The table below lists the maximum atomic spin moment and density of states near the Fermi level of 10 films with (001) faces that contain cobalt, all calculated with r2SCAN in the unnamed code. Before the calculations reported here, each structure was relaxed with PBEsol.

| crystal | crystal structure | film | max. spin moment of an atom (μB) | DOS within 0.2 eV of the Fermi level (states/eV per atom) |
|---|---|---|---|---|
| CoRh2Ru(001) | – | 8 Å, Ru at the surface | 2.108 | 1.324 |
| CoRu(001) | – | 12 Å, Ru at the surface | 1.852 | 1.258 |
| AlCo3Ru2(001) | – | 12 Å, Al at the surface | 1.807 | 1.002 |
| CoRh(001) | C2/m | 11.8 Å | 2.205 | 0.993 |
| Co4Ru(001) | C2/m | 15.8 Å | 2.027 | 0.868 |
| Al2Co3Ag(001) | – | 12 Å, Ag at the surface | 1.722 | 0.702 |
| AlCo(001) | C2/m | 7.8 Å | 1.459 | 0.488 |
| CoCu3(001) | C2/c | 7.0 Å | 1.932 | 0.463 |
| CoRuSi2(001) | P2_1 | 13.7 Å | 0.939 | 0.324 |
| CoS2(001) | Pa-3 | 8.1 Å | 0.931 | 0.265 |

The maximum atomic spin moment is largest for CoRh(001) (2.205 μB) and smallest for CoS2(001) (0.931 μB). On the whole, the maximum atomic spin moment rises with the density of states near the Fermi level. One departure concerns CoRu(001) and CoRh(001). With 1.258 states/eV per atom, CoRu(001) has a higher density of states near the Fermi level than CoRh(001) with 0.993 states/eV per atom, but its maximum atomic spin moment is smaller: 1.852 μB compared with 2.205 μB.